Films with (11-20) faces compared by ionisation energy, electron affinity and band gap

Here we collect calculated ionisation energy, electron affinity and band gap for 6 films with (11-20) faces. The calculations used rSCAN and were run in VASP. Structural relaxation was done beforehand with PBE.

```
crystal          crystal structure    film  ionisation energy (eV)  electron affinity (eV)  band gap (eV)
AlGaPN(11-20)                 P3m1  10.6 Å                    5.32                    4.65            0.7
GaAgSbCl(11-20)                R3m   8.7 Å                    5.47                    3.78            1.7
Al5As3P2(11-20)                R3m   8.0 Å                    5.84                    4.30            1.5
AlP(11-20)                wurtzite   3.9 Å                    6.27                    3.74            2.5
ZnBeO2(11-20)                 P3m1   5.9 Å                    6.46                    3.44            3.0
Mg5Se2S3(11-20)                R3m   8.2 Å                    6.65                    3.12            3.5
```

If you sort by electron affinity, the crystals come out in the reverse of their order by band gap, every one of them. Of all the crystals listed, Mg5Se2S3(11-20) has the largest band gap, at 3.5 eV. The smallest value belongs to AlGaPN(11-20), at 0.7 eV. If we separate out the 3 crystals that contain phosphorus, their mean band gap comes to 1.6 eV, against 2.7 eV for the rest.